Calculated change in volume per atom and distance to the site's neighbours of point defects in crystals that contain phosphorus

For each of 6 point defects in crystals that contain phosphorus, the file records the change in volume per atom and distance to the site's neighbours as calculated with PBE using the unnamed plane-wave code.

```
crystal	crystal structure	defect	change in volume (%)	mean distance to neighbours (Å)
InCuPI	I2_12_12_1	Ni-doped, cell of 32 atoms	-0.891	2.1685
AlGa4In3P8	Pm	Ru-doped, cell of 32 atoms	-0.685	2.2925
NaZnP	P4/nmm	Ga-doped, +3% biaxial strain in the (001) plane, cell of 24 atoms	-0.313	2.5144
Zr2As3P	Pm	12.5% Hf	-0.197	2.8272
In2PN	P-4m2	Pb-doped, cell of 32 atoms	1.139	2.4742
Al7As5P2	R3m	Sn-doped, cell of 42 atoms	1.376	2.6254
```

At 2.8272 Å, the distance to the site's neighbours of Zr2As3P with 12.5% Hf is the largest in the table, whereas that of Ni-doped InCuPI, at 2.1685 Å, is the smallest. On the whole, change in volume per atom and distance to the site's neighbours rise together: where the change in volume per atom is larger, the distance to the site's neighbours tends to be larger as well. One counter-example is Pb-doped In2PN, whose change in volume per atom of 1.139 % is larger than the −0.313 % of Ga-doped NaZnP. Even so, its distance to the site's neighbours is smaller, at 2.4742 Å compared with 2.5144 Å.